**Films with (11-20) faces: calculated electron affinity, minimum direct gap and ionisation energy**

I calculated the electron affinity, minimum direct gap and ionisation energy of 10 films with (11-20) faces with HSE06@PBE in GPAW and list the results in the table below. Before these calculations, I relaxed the crystal structures with a different method, PBEsol.

| crystal | crystal structure | film | electron affinity (eV) | minimum direct gap (eV) | ionisation energy (eV) |
|---|---|---|---|---|---|
| MgSe(11-20) | wurtzite | 4.2 Å | 3.046 | 4.12 | 7.1 |
| MgZn2CdS4(11-20) | P3m1 | 3.9 Å | 3.096 | 3.99 | 7.1 |
| NaBiSeS(11-20) | R3m | 4.1 Å | 2.451 | 3.06 | 5.4 |
| NaInSe2(11-20) | R-3m | 4.0 Å | 3.143 | 3.05 | 6.2 |
| MgZnHgTe3(11-20) | P3m1 | 4.5 Å | 3.116 | 2.79 | 5.9 |
| GaIn2P3(11-20) | P3m1 | 8.1 Å | 3.737 | 2.17 | 5.7 |
| Al3AsP2(11-20) | P3m1 | 7.8 Å | 4.092 | 2.16 | 6.1 |
| Ga2InP3(11-20) | P3m1 | 5.9 Å | 4.647 | 1.42 | 5.8 |
| MgCdSe2(11-20) | R-3m | 7.9 Å | 4.187 | 1.39 | 5.6 |
| GaBP2(11-20) | P3m1 | 5.2 Å | 5.042 | 1.07 | 5.8 |

MgSe(11-20) shows the largest minimum direct gap in the table, 4.12 eV, while GaBP2(11-20) shows the smallest, 1.07 eV. As a rule, though not without exceptions, the crystals with a larger electron affinity are those whose minimum direct gap is smaller.

An exception is found for MgSe(11-20) and NaBiSeS(11-20): the electron affinity of MgSe(11-20) is larger (3.046 eV against 2.451 eV), yet its minimum direct gap is larger (4.12 eV against 3.06 eV). Among the crystals, 3 contain gallium. Their mean minimum direct gap is 1.55 eV, compared with 2.94 eV for the others.